## Ionisation energy and electron affinity for a set of films with (110) faces

Here you find 12 films with (110) faces with their ionisation energy and electron affinity, all calculated with HSE03 using VASP. The crystal structures come from an earlier relaxation with PBEsol.

| crystal | crystal structure | film | ionisation energy (eV) | electron affinity (eV) |
|---|---|---|---|---|
| In2SbP(110) | – | 8 Å, Sb at the surface | 4.51 | 3.6 |
| Si3GeC2(110) | C222_1 | 9.1 Å | 4.88 | 4.1 |
| CaS(110) | rock salt | 10.0 Å | 4.77 | 2.0 |
| Li3Ag2I5(110) | – | 10 Å, Ag at the surface | 6.36 | 3.7 |
| ZnSiAs2(110) | I-42d | 7.9 Å | 5.39 | 4.4 |
| CoSbO4(110) | Imma | 4.2 Å | 7.27 | 4.7 |
| Pb2TeS(110) | P4/mmm | 6.3 Å | 4.53 | 3.4 |
| LiH(110) | rock salt | 4.2 Å | 4.47 | 1.2 |
| YScN2(110) | P4/mmm | 11.7 Å | 3.61 | 2.8 |
| CuI(110) | zinc blende | 18.9 Å | 5.42 | 2.8 |
| AlCuSe2(110) | I-42d | 5.9 Å | 6.09 | 4.8 |
| InP(110) | – | 8 Å, P at the surface | 5.54 | 3.7 |

I see a tendency for ionisation energy and electron affinity to go up together, with some exceptions. There are exceptions, such as Li3Ag2I5(110) and ZnSiAs2(110): Li3Ag2I5(110) has the higher ionisation energy (6.36 eV against 5.39 eV), yet its electron affinity is smaller (3.7 eV against 4.4 eV). Compare Pb2TeS(110) and LiH(110): almost equal in ionisation energy, at 4.53 eV and 4.47 eV, yet far apart in electron affinity, at 3.4 eV and 1.2 eV.